This table collects calculated volume per atom and Debye temperature for 20 crystals of three elements, obtained with PBEsol in the unnamed code.

| crystal | structure | volume per atom (Å³) | elastic Debye temperature (K) |
|---|---|---|---|
| ZnSiO3 | R3c | 8.4 | 831.38 |
| CdNi3N | Pm-3m | 11.0 | 436.38 |
| TiSiC | Cmmm | 11.5 | 451.71 |
| InWO4 | Cmmm | 12.0 | 451.12 |
| MnZnF6 | Fm-3m | 13.8 | 445.08 |
| Ti2AlCu | P4mm | 14.9 | 469.51 |
| Al2PN | P3m1 | 14.9 | 608.85 |
| ThY3N4 | Pm-3m | 15.1 | 513.25 |
| Ta3MoSi2 | Fmm2 | 15.4 | 402.21 |
| Nb4SeS3 | P-6m2 | 15.7 | 491.90 |
| HfTaMo4 | Cmmm | 16.4 | 382.41 |
| Hf2InN | P6_3/mmc | 16.4 | 364.63 |
| ZrNbMo2 | Heusler | 17.0 | 292.34 |
| ThCu2Ge2 | P4/nmm | 17.1 | 304.06 |
| Zr2N2O | I4/mmm | 17.5 | 389.39 |
| Co2NiTe4 | spinel | 20.3 | 278.38 |
| Al5InAs6 | C222 | 23.6 | 347.00 |
| Mg4BeSe5 | I-4 | 24.0 | 272.86 |
| Ga2HgSe2 | C2/m | 26.3 | 147.49 |
| Mg2Cd3Se5 | I-4m2 | 27.3 | 198.78 |

As a tendency, the Debye temperature decreases as the volume per atom increases, so crystals with a larger volume per atom mostly show a lower Debye temperature. Compared with CdNi3N, ThY3N4 has a larger volume per atom (15.1 Å³ against 11.0 Å³) but a higher Debye temperature (513.25 K against 436.38 K), which runs against the trend. On average, the volume per atom is 23.3 Å³ for the 4 crystals that contain selenium and 15.3 Å³ for the rest. Among these crystals, the volume per atom is largest for Mg2Cd3Se5 (27.3 Å³) and smallest for ZnSiO3 (8.4 Å³).